# Degree of spin polarisation near the Fermi level, Fermi velocity and net spin moment per atom across crystals that contain cobalt

Calculations with WC in GPAW supplied the degree of spin polarisation near the Fermi level, Fermi velocity and net spin moment per atom shown for the 10 crystals that contain cobalt in this table. Atomic positions and cells were taken from a prior relaxation with PBE. The mean atomic mass in the table is not a calculated result but follows directly from the chemical formula.

| crystal | structure | degree of spin polarisation (%) | mean Fermi velocity (×10⁵ m/s) | net moment per atom (μB) | mean atomic mass (u) |
|---|---|---|---|---|---|
| CoNiSi | half-Heusler | 63 | 1.97 | 0.459 | 48.6 |
| TiFeCoNi | P4mm | 56 | 1.92 | 0.810 | 55.3 |
| TiFeCoCu | P4mm | 45 | 2.07 | 0.684 | 56.5 |
| FeCo | WC type | 51 | 2.20 | 1.980 | 57.4 |
| FeCo2Ni | P4mm | 57 | 3.31 | 1.621 | 58.1 |
| FeCo2Pd | P4mm | 61 | 3.32 | 1.626 | 70.0 |
| CoRh | R-3m | 26 | 3.44 | 1.122 | 80.9 |
| CoRh | CsCl type | 68 | 2.85 | 1.512 | 80.9 |
| CoAg | WC type | 72 | 3.13 | 0.872 | 83.4 |
| CoAg2Pb | Heusler | 69 | 2.72 | 0.421 | 120.5 |

The highest Fermi velocity in the set belongs to CoRh (R-3m) (3.44 ×10⁵ m/s), and the lowest belongs to TiFeCoNi (1.92 ×10⁵ m/s). As a rule, though with exceptions, a crystal whose mean atomic mass is higher also has a higher Fermi velocity. Compare CoAg2Pb with FeCo2Pd. The former has the higher mean atomic mass, 120.5 u against 70.0 u, but its Fermi velocity is lower, 2.72 ×10⁵ m/s against 3.32 ×10⁵ m/s. The crystals FeCo and FeCo2Ni have nearly the same mean atomic mass, 57.4 u and 58.1 u, but their Fermi velocity differs clearly, at 2.20 ×10⁵ m/s and 3.31 ×10⁵ m/s.